# A table of crystals with the spinel structure with minimum direct gap and lattice parameter a

This table lists 13 crystals with the spinel structure. For each one it gives the minimum direct gap and lattice parameter a. All values were calculated with PBE in Quantum ESPRESSO.

| crystal | minimum direct gap (eV) | a (Å) |
|---|---|---|
| Rb2WO4 | 4.6 | 10.4764 |
| Al2CdS4 | 2.4 | 10.3754 |
| Mg2TiO4 | 4.4 | 8.4634 |
| MgGa2O4 | 3.2 | 8.4426 |
| Ga2CdO4 | 1.7 | 8.7372 |
| Mg2SnO4 | 2.0 | 8.6743 |
| Na2MoO4 | 4.4 | 9.2233 |
| MgAl2O4 | 5.1 | 8.1785 |
| MgCo2O4 | 1.0 | 8.1632 |
| Li2WO4 | 4.8 | 8.5404 |
| K2WO4 | 4.9 | 10.0807 |
| Mg2ZrO4 | 4.8 | 8.7037 |
| Al2CdSe4 | 1.3 | 10.9662 |

Compare the minimum direct gap with the lattice parameter a. There's no clear pattern in this table.